### Point defects in crystals that contain iron: maximum atomic spin moment and density of states near the Fermi level

For 7 point defects in crystals that contain iron, the table gives the maximum atomic spin moment and density of states near the Fermi level. The calculations used TPSS as implemented in VASP. We took the structures from earlier relaxations with PBEsol.

```
crystal    crystal structure                        defect  max. spin moment of an atom (μB)  DOS within 0.4 eV of the Fermi level (states/eV per atom)
LiFeP                 P4/nmm                      12.5% Cr                             1.381                                                        0.5
Fe2Co3Ni3              P-4m2                      16.7% Al                             2.745                                                        0.8
Fe3Pt             Cu3Au type                        25% Pb                             2.531                                                        1.0
Fe7Co                  Im-3m    Ru-doped, cell of 32 atoms                             2.364                                                        0.8
Fe2Ni9Pt              P4/mmm                      11.1% Cu                             2.848                                                        1.0
FePt3             Cu3Au type                        25% Ru                             3.215                                                        1.2
Mn2FeSi              Heusler  Si vacancy, cell of 31 atoms                             1.918                                                        0.9
```

Crystals with a larger maximum atomic spin moment mostly have a higher density of states near the Fermi level as well. An exception is Fe2Co3Ni3 with 16.7% Al. Its maximum atomic spin moment is larger than that of the Si vacancy in Mn2FeSi (2.745 μB against 1.918 μB), but its density of states near the Fermi level is lower: 0.8 states/eV per atom against 0.9 states/eV per atom. Crystals that contain platinum (3 of them) have a mean density of states near the Fermi level of 1.1 states/eV per atom, compared with 0.8 states/eV per atom for the others. Of all entries, FePt3 with 25% Ru has the highest density of states near the Fermi level (1.2 states/eV per atom). LiFeP with 12.5% Cr has the lowest (0.5 states/eV per atom).